In the table that follows, 14 films with (11-20) faces are listed together with their electron affinity, ionisation energy and minimum direct gap, as calculated with r2SCAN in VASP. The crystal structures had been relaxed beforehand with LDA.

| crystal | crystal structure | film | electron affinity (eV) | ionisation energy (eV) | minimum direct gap (eV) |
|---|---|---|---|---|---|
| GaInN2(11-20) | – | 8 Å, In at the surface | 4.4 | 5.5 | 1.12 |
| LiNbO3(11-20) | R3c | 7.6 Å | 4.4 | 7.4 | 3.05 |
| AlGa2Sb3(11-20) | P3m1 | 8.6 Å | 4.0 | 4.8 | 1.31 |
| Al2AsP(11-20) | P3m1 | 9.8 Å | 3.8 | 5.8 | 2.11 |
| AlGa4As3P2(11-20) | R3m | 3.9 Å | 3.6 | 5.6 | 2.24 |
| Pb3TeSeS(11-20) | P3m1 | 8.6 Å | 3.5 | 4.8 | 1.34 |
| LiZnSb(11-20) | P6_3mc | 8.7 Å | 3.2 | 4.1 | 1.13 |
| MgZn3CdS5(11-20) | R3m | 3.8 Å | 3.2 | 6.3 | 3.06 |
| MgZnSe2(11-20) | R3m | 6.1 Å | 3.2 | 6.0 | 2.91 |
| NaSnP(11-20) | P6_3mc | 3.8 Å | 3.1 | 3.9 | 0.87 |
| LiBSe2(11-20) | P3m1 | 8.8 Å | 3.1 | 4.6 | 1.60 |
| SrAgAs(11-20) | P6_3/mmc | 4.4 Å | 3.0 | 3.9 | 0.88 |
| Mg2SeS(11-20) | R3m | 10.1 Å | 2.8 | 6.5 | 3.62 |
| NaLuS2(11-20) | R-3m | 7.6 Å | 2.3 | 5.3 | 2.98 |

Of the crystals listed, 3 contain magnesium. Their mean ionisation energy is 6.3 eV, against 5.1 eV for the others. A tendency is seen for the ionisation energy to increase with the minimum direct gap: crystals with a larger minimum direct gap mostly show a higher ionisation energy. Comparison of LiBSe2(11-20) with GaInN2(11-20) shows a departure from this pattern. The minimum direct gap of LiBSe2(11-20) is larger (1.60 eV compared with 1.12 eV), whereas its ionisation energy is lower (4.6 eV compared with 5.5 eV).